**Calculated density and effective hole mass of crystals that contain silicon**

The table below holds 10 crystals that contain silicon. Its columns give the density and effective hole mass. The values come from calculations with HSE06 in VASP. The mean atomic mass follows from the formula, not from the calculations.

```
crystal        structure  mean atomic mass (u)  density (g/cm³)  hole mass (mₑ)
CdCuAgSiSe4          I-4                  78.5             5.38           0.361
SiSn         zinc blende                  73.4             4.50           0.128
ZnSiSbAs              C2                  72.5             4.93           0.265
ZnSiAs2            I-42d                  60.8             4.68           0.210
ZnSiAsP              P-4                  49.8             4.08           0.288
SiSn3O8             P3m1                  42.7             2.83           2.948
La2MgSiO6            R-3                  42.6             6.45           1.720
GeSiC2             P-4m2                  31.2             4.70           0.402
SiC               P6_3mc                  20.0             3.24           0.583
Si2N2O            Cmc2_1                  20.0             2.80           2.106
```

Look at the mean atomic mass and the effective hole mass side by side. Where the mean atomic mass is higher, the effective hole mass is mostly smaller. One exception is CdCuAgSiSe4 against ZnSiAs2. CdCuAgSiSe4 has the higher mean atomic mass (78.5 u against 60.8 u). Yet its effective hole mass is larger: 0.361 mₑ against 0.210 mₑ. The range of the effective hole mass runs from 0.128 mₑ for SiSn to 2.948 mₑ for SiSn3O8.